In this experiment 12 elemental crystals were calculated with AM05 in VASP 6.6.1, and their shear modulus, mean nearest-neighbour distance and bulk modulus are set out below.

| crystal | structure | shear modulus (GPa) | mean nearest-neighbour distance (Å) | bulk modulus (GPa) |
|---|---|---|---|---|
| C | diamond | 530.05 | 1.5384 | 452.34 |
| Ru | fcc | 202.74 | 2.6591 | 346.52 |
| Fe | fcc | 191.05 | 2.4045 | 317.37 |
| Cu | fcc | 59.99 | 2.5215 | 162.57 |
| Hf | P6/mmm | 65.87 | 2.9105 | 115.38 |
| Si | diamond | 62.23 | 2.3542 | 92.90 |
| Ge | diamond | 46.89 | 2.4711 | 65.60 |
| Ge | P4_32_12 | 45.95 | 2.4943 | 57.14 |
| Sn | fcc | 6.42 | 3.3405 | 55.71 |
| Sn | Pm-3m | 12.83 | 3.0348 | 53.45 |
| Li | bcc | 4.18 | 2.9848 | 13.36 |
| K | fcc | 1.24 | 4.7167 | 3.45 |

The highest shear modulus belongs to C (530.05 GPa) and the lowest to K (1.24 GPa). The shear modulus and the bulk modulus broadly go together: crystals whose shear modulus is higher mostly have a higher bulk modulus. The tendency fails for Hf relative to Cu: the shear modulus is higher for Hf (65.87 GPa, as against 59.99 GPa), whereas the bulk modulus is lower (115.38 GPa, as against 162.57 GPa).